Summary of distance to the site's neighbours, change in volume per atom, density of states near the Fermi level and substitution energy across sodium-doped crystals that contain oxygen

Calculated distance to the site's neighbours, change in volume per atom, density of states near the Fermi level and substitution energy for 6 sodium-doped crystals that contain oxygen are tabulated here. Method: r2SCAN, program: unnamed code.

<table>
<tr><th>crystal</th><th>crystal structure</th><th>defect</th><th>mean distance to neighbours (Å)</th><th>change in volume (%)</th><th>DOS within 0.4 eV of the Fermi level (states/eV per atom)</th><th>substitution energy (eV)</th></tr>
<tr><td>Ag5Pb2O6</td><td>P-31m</td><td>Na-doped, cell of 26 atoms</td><td>2.27</td><td>0.43</td><td>0.1</td><td>-2.30</td></tr>
<tr><td>RuO2</td><td>P4_2/mnm</td><td>Na-doped, cell of 24 atoms</td><td>2.19</td><td>2.49</td><td>0.5</td><td>0.20</td></tr>
<tr><td>Sr6TaO8</td><td>Fm-3m</td><td>Na-doped, cell of 30 atoms</td><td>2.60</td><td>-2.00</td><td>0.2</td><td>0.07</td></tr>
<tr><td>IrO2</td><td>P4_2/mnm</td><td>Na-doped, cell of 24 atoms</td><td>2.12</td><td>1.44</td><td>0.5</td><td>0.22</td></tr>
<tr><td>CaRuO3</td><td>P6_322</td><td>Na-doped, cell of 30 atoms</td><td>2.41</td><td>0.15</td><td>0.6</td><td>3.51</td></tr>
<tr><td>LiOsO3</td><td>R-3c</td><td>Na-doped, cell of 40 atoms</td><td>2.13</td><td>1.45</td><td>0.5</td><td>0.72</td></tr>
</table>

The change in volume per atom tends to fall as the distance to the site's neighbours rises, with some exceptions. Na-doped RuO2 and Na-doped IrO2 run against this: Na-doped RuO2 has the larger distance to the site's neighbours (2.19 Å against 2.12 Å), yet its change in volume per atom is larger, 2.49 % against 1.44 %. Of all entries, Na-doped RuO2 has the largest change in volume per atom at 2.49 %, while Na-doped Sr6TaO8 has the smallest at -2.00 %. Neutral defects only, with the pure elements as the source and sink of atoms.